Maximum shift of a host atom and defect formation energy of point defects in crystals that contain silicon

For 19 point defects in crystals that contain silicon, the maximum shift of a host atom and defect formation energy were computed at the MACE-MPA-0 level with MACE. The table gives the results.

```
crystal,crystal structure,defect,max. shift of a host atom (Å),defect formation energy (eV)
SiC,P6_3mc,"C-on-Si antisite (site 2 of 2), cell of 32 atoms",0.21,4.614
Ni3Si,Cu3Au type,"Si vacancy, cell of 31 atoms",0.00,3.121
Si5Ge6Sn,Pmm2,"Sn interstitial, cell of 25 atoms",1.62,2.846
CoNiSi4,R-3m,"Ni-on-Si antisite (4-fold site), cell of 24 atoms",0.10,0.098
MgZnSiO4,Imma,"Zn vacancy, cell of 27 atoms",0.15,4.163
Ni5Pt3Si8,Pm,"Ni vacancy (site 4 of 5), cell of 31 atoms",0.25,1.784
Co3NiSi8,Cmmm,"Si-on-Co antisite (site 2 of 2), cell of 24 atoms",0.12,3.141
HfSiC2,R3m,"C-on-Si antisite, cell of 28 atoms",0.46,4.156
SiGe7,R3m,"Si vacancy, cell of 31 atoms",0.65,1.850
SiGe3,P3m1,"Ge-on-Si antisite (site 2 of 2), cell of 32 atoms",0.05,-0.110
Si5GeN8,I-4,"N vacancy (next to 1 Ge and 2 Si), cell of 27 atoms",0.28,3.293
TiSi4C5,Cm,"C-on-Si antisite (site 4 of 4), cell of 30 atoms",0.29,3.874
Si5Sn3,Amm2,"Si vacancy (site 1 of 4), cell of 31 atoms",0.48,1.192
Si,diamond,"Si vacancy, cell of 53 atoms",0.25,2.585
TiNiSi4,R-3m,"Ni vacancy, cell of 23 atoms",0.16,1.858
ZrTaNb2Si8,C222,"Si vacancy (next to 3 Nb, 9 Si and 2 Zr), cell of 35 atoms",0.16,1.637
Si9GeC2,Pm,"Ge-on-C antisite (site 2 of 2), cell of 24 atoms",0.35,0.621
NiSi3P4,Fmm2,"P-on-Ni antisite, +0.75% biaxial strain in the (110) plane, cell of 32 atoms",0.82,3.157
Si2Ge,Cm,"Si vacancy (site 2 of 8), cell of 23 atoms",0.80,2.717
```

At the top of the defect formation energy range stands the C-on-Si antisite in SiC with 4.614 eV. At the bottom stands the Ge-on-Si antisite in SiGe3 with −0.110 eV. Across the table, the defect formation energy and the maximum shift of a host atom vary without a clear connection.

Energies below refer to neutral defects, with atoms added or removed by exchange with the pure elements.